Calculations with PET-OMat-S in UPET give the defect formation energy, maximum shift of a host atom and outward shift of the neighbours of the 8 aluminium vacancies in crystals that contain phosphorus collected in the table.

| crystal | crystal structure | defect | defect formation energy (eV) | max. shift of a host atom (Å) | mean outward shift of neighbours (Å) |
|---|---|---|---|---|---|
| Al2SbP | P3m1 | Al vacancy (next to 1 P and 3 Sb), cell of 35 atoms | 2.0 | 0.454 | -0.356 |
| Al5As2PN2 | R3m | Al vacancy (site 5 of 5), cell of 29 atoms | 2.5 | 0.345 | -0.311 |
| Al4SbAsP2 | P-42m | Al vacancy, cell of 31 atoms | 3.3 | 0.938 | -0.304 |
| AlIn2SbP2 | Imm2 | Al vacancy, cell of 29 atoms | 2.4 | 0.542 | -0.260 |
| Al2AsP | R3m | Al vacancy (next to 3 As and 1 P), cell of 51 atoms | 4.1 | 0.328 | -0.259 |
| Al3As2P | Cm | Al vacancy (site 4 of 6), cell of 35 atoms | 4.3 | 0.192 | -0.108 |
| Al5GaP6 | P3m1 | Al vacancy (site 5 of 5), cell of 35 atoms | 4.9 | 0.175 | -0.063 |
| Al3GaAs2P2 | Pmm2 | Al vacancy (site 2 of 3), cell of 31 atoms | 3.6 | 0.756 | 0.272 |

The defect formation energy ranges from 2.0 eV for the Al vacancy in Al2SbP to 4.9 eV for the Al vacancy in Al5GaP6. As a rule, though not always, the crystals whose defect formation energy is higher are also those whose outward shift of the neighbours is larger. Compare the Al vacancy in Al3As2P with the Al vacancy in Al3GaAs2P2. The defect formation energy of the Al vacancy in Al3As2P is 4.3 eV, that of the Al vacancy in Al3GaAs2P2 3.6 eV, and yet the outward shift of the neighbours of the Al vacancy in Al3As2P (-0.108 Å) is smaller than that of the Al vacancy in Al3GaAs2P2 (0.272 Å). If we separate the 3 crystals that contain antimony from the rest, we find a mean defect formation energy of 2.6 eV for them and of 3.9 eV for the others.